**The mean nearest-neighbour distance and lattice parameter c of crystals of space group C2/m that contain sulfur**

For 8 crystals of space group C2/m that contain sulfur I calculated the mean nearest-neighbour distance and lattice parameter c with PBEsol, using ABINIT, and the following table sets out the results. The mean atomic mass is taken from the formula, so it is not a calculated result like the rest of the table.

\begin{tabular}{lrrr}
\hline
crystal & mean atomic mass (u) & mean nearest-neighbour distance (Å) & c (Å) \\
\hline
Na3Lu2YS6 & 58.35 & 2.7202 & 6.96 \\
ZrTiSn2S8 & 52.75 & 2.4853 & 7.07 \\
CsK2La3S6 & 68.35 & 2.9714 & 7.90 \\
Sr6Si2SO & 62.99 & 2.6898 & 7.39 \\
Ta2SO4 & 65.42 & 1.9641 & 5.95 \\
Zr2TiSnS8 & 50.46 & 2.4860 & 7.15 \\
BaSn2PbS4 & 88.77 & 2.8562 & 7.40 \\
Cs2KLa3S6 & 76.17 & 3.0103 & 8.12 \\
\hline
\end{tabular}

Of the crystals in the table, Cs2KLa3S6 has the largest mean nearest-neighbour distance (3.0103 Å) and Ta2SO4 the smallest (1.9641 Å). Where the lattice parameter c is larger, the mean nearest-neighbour distance is mostly larger as well. Compare Zr2TiSnS8 and Na3Lu2YS6. The lattice parameter c is 7.15 Å for Zr2TiSnS8 and 6.96 Å for Na3Lu2YS6, the mean nearest-neighbour distance 2.4860 Å and 2.7202 Å. Here the crystal with the larger lattice parameter c has the smaller mean nearest-neighbour distance, contrary to the trend.